### Computed mean nearest-neighbour distance, elastic constant C13 and elastic constant C44 of crystals of space group P3m1

For 11 crystals of space group P3m1, the following table gives the mean nearest-neighbour distance, elastic constant C13 and elastic constant C44. These values come from calculations with PET-MAD-S 1.6, carried out in UPET.

\begin{tabular}{lrrr}
\hline
crystal & mean nearest-neighbour distance (Å) & C13 (GPa) & C44 (GPa) \\
\hline
InAuS2 & 2.458 & 16 & 3 \\
Cu2BrCl & 2.350 & 44 & 9 \\
Cd4HgTe5 & 2.838 & 25 & 11 \\
Zr2Ta & 2.912 & 74 & 12 \\
Mg3Zn4CdSe8 & 2.491 & 34 & 17 \\
Al3Ga4InAs8 & 2.466 & 28 & 31 \\
Zr4Ge3Sn & 2.702 & 73 & 46 \\
Al4InBN6 & 1.828 & 110 & 79 \\
MoSi3C4 & 1.899 & 104 & 97 \\
HfMoCN & 2.189 & 127 & 138 \\
Nb2WCN2 & 2.200 & 121 & 203 \\
\hline
\end{tabular}

The two ends of the table in elastic constant C44 are Nb2WCN2, with 203 GPa, and InAuS2, with 3 GPa, the former having the highest elastic constant C44 and the latter the lowest elastic constant C44. If we order the crystals by elastic constant C13, we see that those with a higher elastic constant C13 mostly also have a higher elastic constant C44, though not in every case.

Cu2BrCl and Al3Ga4InAs8 run against this tendency. Cu2BrCl has the higher elastic constant C13 (44 GPa against 28 GPa), while its elastic constant C44 of 9 GPa is lower than the 31 GPa of Al3Ga4InAs8. A mean elastic constant C44 of 146 GPa is found for the 3 crystals that contain carbon, against 26 GPa for all the rest.